### Worked example: maximum zone-centre phonon frequency without LO shift and minimum optical phonon frequency of crystals that contain zirconium

Consider the following 20 crystals that contain zirconium. Their maximum zone-centre phonon frequency without LO shift and minimum optical phonon frequency were calculated using MACE 0.3.16 at the MACE-MPA-0 level, and the results are given in the table. The mean atomic mass is not a result of the calculations. It follows directly from the chemical formula.

| crystal | mean atomic mass (u) | max. phonon at Γ, no LO shift (cm⁻¹) | min. optical phonon at Γ (cm⁻¹) |
|---|---|---|---|
| ZrGeN2 (P4/mmm) | 47.97 | 337.9 | -313 |
| SrZrAl2O6 (Imm2) | 32.88 | 746.6 | -188 |
| Li4Zr2SiGeO10 (P-4m2) | 26.16 | 884.5 | -177 |
| ZrTi2NbO8 (P-4m2) | 33.99 | 643.5 | -120 |
| La2Zr3ZnO10 (I-4m2) | 48.55 | 680.3 | -118 |
| ZrTaPb2O6 (Fm-3m) | 78.26 | 673.5 | -112 |
| Zr3HfS8 (Pmmm) | 59.05 | 291.1 | -111 |
| BaZrSnPbO6 (Pmmm) | 65.05 | 715.9 | -110 |
| ZrHfGeO6 (P3m1) | 48.70 | 583.6 | -109 |
| Zr2HfPb3O9 (Pm) | 75.10 | 712.0 | -65 |
| BaZrAl2O6 (P2_1/c) | 37.85 | 934.2 | -55 |
| Zr3Ti3C4 (P3m1) | 46.53 | 583.8 | -43 |
| Zr4Hf3In (Pmm2) | 126.90 | 126.8 | 47 |
| Ca2ZrHfO6 (P4mm) | 44.59 | 781.6 | 53 |
| Zr2Hf3N5 (R-3m) | 78.80 | 476.3 | 71 |
| Zr2Hf2SnO10 (R-3m) | 54.54 | 605.0 | 71 |
| Zr2MnCoSe2 (R3m) | 75.71 | 250.1 | 79 |
| ZrGa2 (Cmcm) | 76.89 | 228.7 | 80 |
| ZrAlCN (R3m) | 36.06 | 622.1 | 160 |
| ZrCoBi (half-Heusler) | 119.71 | 222.2 | 182 |

Crystals with a higher maximum zone-centre phonon frequency without LO shift tend, on the whole, to have a lower mean atomic mass. This does not hold for every pair. Although the maximum zone-centre phonon frequency without LO shift of ZrTaPb2O6 (673.5 cm⁻¹) is higher than that of ZrGeN2 (337.9 cm⁻¹), the mean atomic mass of ZrTaPb2O6 is higher: 78.26 u against 47.97 u.

Splitting the table, the mean maximum zone-centre phonon frequency without LO shift is 723.7 cm⁻¹ for the 11 crystals that contain oxygen and 348.8 cm⁻¹ for the remaining ones. At one end of the range of maximum zone-centre phonon frequencies without LO shift stands BaZrAl2O6, with 934.2 cm⁻¹. At the other end is Zr4Hf3In, with 126.8 cm⁻¹. In the table, a negative phonon frequency stands for an imaginary one. An imaginary frequency tells us that the structure is not stable in this form.